Listed below are 6 films that contain tantalum together with their work function and density of states near the Fermi level, as calculated with PW91 using SIESTA 5.4.2. The crystal structures used in these calculations had previously been relaxed with PBE.

```
crystal        crystal structure                    film  work function (eV)  DOS within 0.2 eV of the Fermi level (states/eV per atom)
TaWSi4(100)                 C2/m                  16.0 Å                4.24                                                        0.4
Ta2NbRu3(110)             P4/mmm                   8.7 Å                4.27                                                        0.6
TiTaSi2(100)                   –  7 Å, Ta at the surface                3.81                                                        0.7
TaMo4(010)                  Fmmm                   4.5 Å                4.28                                                        1.1
TaN(10-10)                 P-62m                  10.6 Å                3.47                                                        0.4
TaW2(001)                   Fmmm                   6.8 Å                4.56                                                        0.9
```

For most pairs of crystals, the one with the larger work function also has the higher density of states near the Fermi level. TaWSi4(100) and TiTaSi2(100) run against this tendency. TaWSi4(100) has the larger work function of the two (4.24 eV and 3.81 eV), while its density of states near the Fermi level is lower (0.4 states/eV per atom and 0.7 states/eV per atom). TaWSi4(100) and TaMo4(010) differ little in work function (4.24 eV and 4.28 eV) but markedly in density of states near the Fermi level (0.4 states/eV per atom and 1.1 states/eV per atom).